This table holds 9 crystals of space group P4/mmm that contain scandium. For each one it gives the Young's modulus, Poisson's ratio, transverse speed of sound and mean nearest-neighbour distance, as calculated with r2SCAN in the unnamed plane-wave code.

```
crystal    Young's modulus (GPa)  Poisson's ratio  transverse speed of sound (km/s)  mean nearest-neighbour distance (Å)
Sc3AlN4                    407.2             0.19                               6.4                               2.1185
ScAl2GaN4                  434.2             0.20                               6.1                               2.0365
Y2Sc5AlN8                  355.9             0.20                               5.6                               2.1985
ScHfN2                     454.8             0.20                               4.6                               2.2493
ScInN2                     313.1             0.24                               4.4                               2.2849
LaSc2S4Cl                   47.9             0.36                               2.5                               2.5516
LaSc2S4Br                   45.9             0.37                               2.3                               2.5837
LaSc2S4I                    43.6             0.37                               2.2                               2.6106
ThSc                        76.3             0.27                               1.9                               3.3987
```

As a rule, the Poisson's ratio is lower where the Young's modulus is higher. The rule does not always hold. Compare ScHfN2 and Sc3AlN4: Young's modulus 454.8 GPa and 407.2 GPa, Poisson's ratio 0.20 and 0.19. Here the crystal with the higher Young's modulus has the higher Poisson's ratio, against the trend. Split the table in two. The 3 crystals that contain sulfur have a mean Poisson's ratio of 0.37. The remaining ones average 0.22.